### Calculated minimum direct gap and density for crystals of space group I-4

Listed below are 7 crystals of space group I-4 together with their minimum direct gap and density. All values were obtained from r2SCAN+rVV10 calculations performed in the unnamed plane-wave code.

| crystal | minimum direct gap (eV) | density (g/cm³) |
|---|---|---|
| SiSnPb2P4 | 0.56 | 5.823 |
| Cd4HgTe5 | 0.83 | 6.178 |
| BeCdSn2P4 | 1.19 | 4.491 |
| ZnSnPbSe4 | 1.45 | 5.474 |
| AlCu2BS4 | 2.10 | 3.802 |
| Zr2TiGeO8 | 3.95 | 5.658 |
| Zr2GeSnO8 | 4.37 | 6.361 |

The values of the minimum direct gap and of the density appear unrelated across these crystals. Within the table, the density is highest for Zr2GeSnO8, at 6.361 g/cm³, and lowest for AlCu2BS4, at 3.802 g/cm³.